The table below collects the mean nearest-neighbour distance and formation energy of 13 crystals of three elements, all of which were calculated at the PBE level with the unnamed plane-wave code.

| crystal | structure | mean nearest-neighbour distance (Å) | formation energy (eV/atom) |
|---|---|---|---|
| K6InAs3 | P2_1/m | 3.09 | -0.408 |
| CdSnTe3 | R3m | 3.00 | -0.169 |
| Ga2BiSb | R3m | 2.72 | -0.070 |
| AlGa3Au2 | Pn-3m | 2.67 | -0.270 |
| Cd2SeS | Pm | 2.60 | -0.640 |
| CdHg5S6 | Pm | 2.59 | -0.235 |
| Al3NiRu2 | Pmmm | 2.54 | -0.708 |
| Pt2SiGe | Pmc2_1 | 2.45 | -0.552 |
| PtIrSi2 | Pmn2_1 | 2.42 | -0.726 |
| Ti4AlN3 | P6_3/mmc | 2.19 | -1.468 |
| SrMnF4 | I4/mcm | 2.14 | -3.100 |
| ZnSnO2 | C2/m | 2.12 | -1.029 |
| Hf3TiO8 | Pmm2 | 2.00 | -3.260 |

In most of these crystals a higher formation energy is matched by a larger mean nearest-neighbour distance, although this holds as a tendency rather than a rule. One pair that goes against it is Ga2BiSb and K6InAs3. Although Ga2BiSb has the higher formation energy, -0.070 eV/atom compared with -0.408 eV/atom, its mean nearest-neighbour distance of 2.72 Å is smaller than the 3.09 Å of K6InAs3. Of the crystals in the table, K6InAs3 has the largest mean nearest-neighbour distance, at 3.09 Å, while Hf3TiO8 has the smallest, at 2.00 Å.